Calculated surface energy, maximum atomic spin moment, density of states near the Fermi level and work function of films with (10-10) faces that contain nickel

Calculated values of surface energy, maximum atomic spin moment, density of states near the Fermi level and work function are given below for 7 films with (10-10) faces that contain nickel. All were obtained with PBEsol in the unnamed plane-wave code.

```
crystal	crystal structure	film	surface energy (J/m²)	max. spin moment of an atom (μB)	DOS within 0.2 eV of the Fermi level (states/eV per atom)	work function (eV)
Ni(10-10)	hcp	4.2 Å	2.356	0.78	1.996	5.124
NiPd(10-10)	R-3m	4.6 Å	2.038	0.94	1.671	5.038
Co3Ni2Ir(10-10)	P-3m1	6.6 Å	2.691	1.88	1.513	4.882
FeCo8Ni3(10-10)	P-31m	11.1 Å	2.902	2.45	1.173	4.565
FeNi(10-10)	R-3m	4.3 Å	2.641	2.79	1.113	4.732
InNi3(10-10)	P6_3/mmc	9.1 Å	1.525	0.35	1.074	4.497
Ni2Cu7(10-10)	P-31m	3.7 Å	2.200	0.49	0.577	4.503
```

The surface energy and the maximum atomic spin moment tend to rise together, with a higher surface energy usually accompanied by a larger maximum atomic spin moment. One departure from this is found for Ni(10-10) compared with NiPd(10-10). The surface energy is higher for Ni(10-10) (2.356 J/m² against 2.038 J/m²), but the maximum atomic spin moment is smaller (0.78 μB against 0.94 μB). At the ends of the range of the maximum atomic spin moment stand FeNi(10-10) (2.79 μB) and InNi3(10-10) (0.35 μB).